Table of bulk modulus and band gap: crystals that contain potassium

For this sheet I ran WC calculations in SIESTA 5.4.2 on 9 crystals that contain potassium. The table gives the resulting bulk modulus and band gap.

| crystal | structure | bulk modulus (GPa) | band gap (eV) |
|---|---|---|---|
| KNbO3 | R3m | 144.99 | 1.8 |
| K2TaBiO6 | Fm-3m | 130.57 | 0.0 |
| CsKHfF6 | P3m1 | 27.76 | 7.4 |
| KPb3 | R-3m | 23.08 | 0.0 |
| K2ZnCdBi2 | P-6m2 | 22.34 | 0.0 |
| KNa2Cl3 | Immm | 21.61 | 5.0 |
| KH | rock salt | 14.70 | 3.3 |
| KTiS2 | P-3m1 | 66.64 | 0.0 |
| KLaTi2O6 | Fm-3m | 196.88 | 1.7 |

In this table I find no clear relation between the band gap and the bulk modulus.

I keep in mind that WC usually gives band gaps smaller than those measured.